This table holds calculated minimum direct gap and effective hole mass for 6 crystals that contain mercury. The method is LAK, the program VASP 6.6.1. These calculations use structures previously relaxed with HSE06.

| crystal | minimum direct gap (eV) | hole mass (mₑ) |
|---|---|---|
| AlHgNO (Pmma) | 2.369 | 1.2 |
| Mg3Hg2Se5 (I-4m2) | 1.184 | 0.5 |
| MgHg2PbTe4 (R3m) | 0.437 | 0.2 |
| BeHg2PbTe4 (R3m) | 0.569 | 0.2 |
| Mg5HgSe2S4 (P3m1) | 1.887 | 0.6 |
| ZnHg2PbTe4 (R3m) | 0.477 | 0.2 |

The 3 crystals that contain lead have a mean effective hole mass of 0.2 mₑ, the others one of 0.8 mₑ. In most cases, the crystals with the larger minimum direct gap also have the larger effective hole mass.